### Point defects in crystals that contain niobium and their calculated distance to the site's neighbours, change in volume per atom and density of states near the Fermi level

The table lists the distance to the site's neighbours, change in volume per atom and density of states near the Fermi level of 19 point defects in crystals that contain niobium. All values were calculated with r2SCAN in the unnamed plane-wave code.

```
crystal     crystal structure                                                             defect  mean distance to neighbours (Å)  change in volume (%)  DOS within 0.4 eV of the Fermi level (states/eV per atom)
NbNiSi           half-Heusler                                         Pt-doped, cell of 24 atoms                            2.599                  2.25                                                      0.629
Nb                        bcc                                                           3.12% Ba                            2.977                  1.98                                                      1.308
Ta6NbC7                  Immm                                                           16.7% Hf                            2.268                  1.54                                                      0.293
Hf2Ta3NbC6                 Pm                                          B-doped, cell of 24 atoms                            2.291                  0.76                                                      0.260
Ba2Nb5O9               P4/mmm                                          F-doped, cell of 32 atoms                            2.231                  0.62                                                      0.232
NbRu3              Cu3Au type                                         Hf-doped, cell of 32 atoms                            2.781                  0.54                                                      1.083
NbS                   WC type                                                            3.7% Se                            2.595                  0.52                                                      0.587
Li2NbOsO6                 R-3                                         Te-doped, cell of 40 atoms                            1.922                  0.41                                                      0.108
NbIr                   P4/mmm                                         Ta-doped, cell of 32 atoms                            2.827                  0.03                                                      0.787
Sr3NbAl2O9              P-3m1                                                           16.7% La                            2.716                  0.00                                                      0.283
Li4TiNb3                 R-3m  Mn-doped, −1% biaxial strain in the (111) plane, cell of 32 atoms                            2.621                 −0.10                                                      0.566
NbN                   WC type                                         Ru-doped, cell of 36 atoms                            2.317                 −0.15                                                      0.145
Nb3Au2                 I4/mmm                                         Ti-doped, cell of 25 atoms                            3.030                 −0.28                                                      0.661
Ta2NbN3                    P3                                         Mo-doped, cell of 36 atoms                            2.023                 −0.30                                                      0.151
Ta3Nb2VC3                P3m1                                         Ti-doped, cell of 36 atoms                            2.149                 −0.36                                                      0.371
Ta2Nb3N5                P-6m2                                         Mo-doped, cell of 40 atoms                            2.209                 −0.37                                                      0.074
Nb4WMo3                P4/mmm                                         Cr-doped, cell of 32 atoms                            2.758                 −0.67                                                      0.712
Nb2CN                    R-3m                                                           7.14% Ti                            2.189                 −0.82                                                      0.309
NbO                     Pm-3m                                                            16.7% W                            2.067                 −1.27                                                      0.456
```

Of the crystals listed, Ti-doped Nb3Au2 has the largest distance to the site's neighbours, at 3.030 Å. The smallest distance to the site's neighbours belongs to Te-doped Li2NbOsO6, at 1.922 Å. The data show a tendency for the distance to the site's neighbours and the density of states near the Fermi level to move together. A crystal with a larger distance to the site's neighbours mostly has a higher density of states near the Fermi level. One exception concerns Ru-doped NbN and NbO with 16.7% W. Of the two, Ru-doped NbN has the larger distance to the site's neighbours, at 2.317 Å compared with 2.067 Å. Its density of states near the Fermi level of 0.145 states/eV per atom is nevertheless lower than the 0.456 states/eV per atom found for NbO with 16.7% W. B-doped Hf2Ta3NbC6 likewise breaks the pattern relative to Ti-doped Ta3Nb2VC3. It has the larger distance to the site's neighbours of the two, 2.291 Å compared with 2.149 Å. Its density of states near the Fermi level is nonetheless lower, 0.260 states/eV per atom compared with 0.371 states/eV per atom. Crystals that contain tantalum number 5 in this table. Their mean distance to the site's neighbours is 2.188 Å, compared with 2.545 Å for the others.